Calculations with r2SCAN in VASP 6.6.1 were carried out for 11 point defects in crystals that contain aluminium. The table gives the resulting maximum atomic spin moment, gap between filled and empty levels and substitution energy.

```
crystal     crystal structure                      defect  max. spin moment of an atom (μB)  gap between filled and empty levels (eV)  substitution energy (eV)
Al4GaInN6                  Cm   C-doped, cell of 48 atoms                             0.317                                      0.80                      4.73
ScAl2GaN4                  Pm  Cd-doped, cell of 32 atoms                             0.142                                      0.00                      4.11
AlGa2In3N6                 Cm  Hg-doped, cell of 36 atoms                             0.219                                      0.00                      4.70
ZnAlGaSe4                 I-4  Ge-doped, cell of 35 atoms                             0.163                                      0.39                      2.03
MnAlO3                    P-1   N-doped, cell of 30 atoms                             3.688                                      0.98                      4.09
Sc2AlInO6                  R3  Pb-doped, cell of 40 atoms                             0.252                                      0.43                      7.01
Al2SiO5                   P-1  Zn-doped, cell of 32 atoms                             0.323                                      0.11                      6.50
Mg2AlAgTe4              I-42m  Ti-doped, cell of 40 atoms                             0.940                                      0.69                      0.23
Al2O3                     R3m  Pb-doped, cell of 35 atoms                             0.285                                      0.21                      7.00
AlBO3                    R-3c  Zn-doped, cell of 40 atoms                             0.186                                      0.00                      6.62
AlAs              zinc blende  Fe-doped, cell of 54 atoms                             3.634                                      0.68                      2.04
```

As a rule, the crystals whose gap between filled and empty levels is larger are also those whose maximum atomic spin moment is larger. The tendency is not without exceptions. Not every pair follows the trend, however. Pb-doped Sc2AlInO6 has a larger gap between filled and empty levels than Zn-doped Al2SiO5, with 0.43 eV compared with 0.11 eV, but its maximum atomic spin moment of 0.252 μB is smaller than the 0.323 μB of Zn-doped Al2SiO5. The largest maximum atomic spin moment in the table belongs to N-doped MnAlO3 (3.688 μB), the smallest to Cd-doped ScAl2GaN4 (0.142 μB). With a gap between filled and empty levels of 0.69 eV, Ti-doped Mg2AlAgTe4 is close to Fe-doped AlAs (0.68 eV). Their maximum atomic spin moments, however, are clearly different: 0.940 μB for Ti-doped Mg2AlAgTe4 and 3.634 μB for Fe-doped AlAs.

Energies are reported for neutral defects, taking the pure elements as the reservoirs for exchanged atoms.